We calculated the Young's modulus, maximum zone-centre phonon frequency without LO shift, longitudinal speed of sound and mean nearest-neighbour distance of 9 crystals of space group P-3m1 with SevenNet-0 in SevenNet 0.13.0, and the results are listed below.

```
crystal     Young's modulus (GPa)  max. phonon at Γ, no LO shift (cm⁻¹)  longitudinal speed of sound (km/s)  mean nearest-neighbour distance (Å)
K2Si2Sn2O7                   62.0                                941.29                               4.523                               1.9224
LaYAl2O6                    137.1                                857.06                               6.803                               1.9617
Ti6C5N                      386.6                                701.86                               9.832                               2.1494
LaSc2BiO6                   138.8                                679.91                               6.015                               2.1511
Hf6C5N                      355.5                                658.85                               5.876                               2.3037
HfTi2N3                     307.0                                544.51                               7.149                               2.1680
Zr7VN8                      240.4                                484.87                               7.225                               2.2887
Li5Al4                       42.3                                321.43                               6.066                               2.7360
Fe2Ni9Pt                    163.4                                281.22                               5.325                               2.4785
```

The maximum zone-centre phonon frequency without LO shift and the mean nearest-neighbour distance mostly pull in opposite directions here: a higher maximum zone-centre phonon frequency without LO shift usually comes with a smaller mean nearest-neighbour distance. Not all crystals follow this pattern. The maximum zone-centre phonon frequency without LO shift is higher for Hf6C5N (658.85 cm⁻¹) than for HfTi2N3 (544.51 cm⁻¹), whereas the mean nearest-neighbour distance of Hf6C5N (2.3037 Å) is larger than that of HfTi2N3 (2.1680 Å).